For 8 crystals that contain sulfur, the transverse speed of sound, mean nearest-neighbour distance and longitudinal speed of sound were calculated with PET-OMat-S in UPET and are given in the table.

\begin{tabular}{lrrrr}
\hline
crystal & structure & transverse speed of sound (km/s) & mean nearest-neighbour distance (Å) & longitudinal speed of sound (km/s) \\
\hline
InTlCu2Se2S2 & C2 & 1.9 & 2.41 & 3.75 \\
ZnHgS2 & Cm & 2.0 & 2.42 & 3.86 \\
NaSbSeS & R3m & 2.2 & 2.86 & 3.93 \\
Mg3Zn3Se5S & Cm & 2.3 & 2.48 & 4.48 \\
La4SeS3 & Pm-3m & 2.3 & 2.97 & 4.52 \\
AlGaS3 & Cc & 2.8 & 2.25 & 4.53 \\
Zn3SeS2 & P3m1 & 2.7 & 2.38 & 4.90 \\
AlS & rock salt & 2.6 & 2.60 & 6.40 \\
\hline
\end{tabular}

Transverse speed of sound ranges from 1.9 km/s for InTlCu2Se2S2 to 2.8 km/s for AlGaS3. On the whole, sorting by longitudinal speed of sound also sorts by transverse speed of sound, with some departures. AlS and AlGaS3 do not fit. The longitudinal speed of sound is higher for AlS (6.40 km/s against 4.53 km/s), while the transverse speed of sound of AlS is lower (2.6 km/s against 2.8 km/s). Compare La4SeS3 and AlGaS3: longitudinal speed of sound 4.52 km/s and 4.53 km/s, transverse speed of sound 2.3 km/s and 2.8 km/s. Similar in one, clearly apart in the other. Calculations of this kind do not show whether all of these crystals can be made. Some exist only on paper.